Calculated band gaps are given for 12 crystals that contain zinc. The calculations used PBE+D3(BJ) and were run in GPAW 26.7.0. The calculations were performed on structures previously relaxed with PBEsol. The mean atomic mass requires no calculation beyond the formula of each crystal.

| crystal | mean atomic mass (u) | band gap (eV) |
|---|---|---|
| ZnBeSe2 (R3m) | 58.08 | 2.35 |
| ZnS (wurtzite) | 48.72 | 2.28 |
| Mg2Zn3CdS6 (P3m1) | 45.79 | 1.83 |
| ZnSnO3 (C2/m) | 46.42 | 1.76 |
| MgZnCd2S4 (Cm) | 55.34 | 1.72 |
| LiZnAs (half-Heusler) | 49.08 | 0.80 |
| ZnCdTeSe (R3m) | 96.09 | 0.76 |
| CaZn2SbP (Pmmm) | 64.71 | 0.00 |
| ZnCuAs (half-Heusler) | 67.95 | 0.00 |
| Zn4Hg2Te3Se3 (P3m1) | 106.87 | 0.00 |
| Sr3Zn6Sb3As2P (P31m) | 80.08 | 0.00 |
| Zn6HgPbS8 (P3m1) | 66.03 | 0.00 |

With almost equal mean atomic masses, 48.72 u for ZnS and 49.08 u for LiZnAs, the two crystals differ clearly in band gap, at 2.28 eV and 0.80 eV. There is a tendency for the band gap to be smaller in crystals whose mean atomic mass is higher, with some exceptions.

The tendency does not hold for ZnBeSe2 compared with ZnSnO3. With a higher mean atomic mass (58.08 u, against 46.42 u for ZnSnO3), ZnBeSe2 has a larger band gap, 2.35 eV against 1.76 eV. One more exception is given by ZnCdTeSe and CaZn2SbP. Although the mean atomic mass of ZnCdTeSe is higher (96.09 u compared with 64.71 u), the band gap of ZnCdTeSe is larger (0.76 eV compared with 0.00 eV). The mean band gap is 0.27 eV over the 3 crystals that contain arsenic and 1.19 eV over all other entries.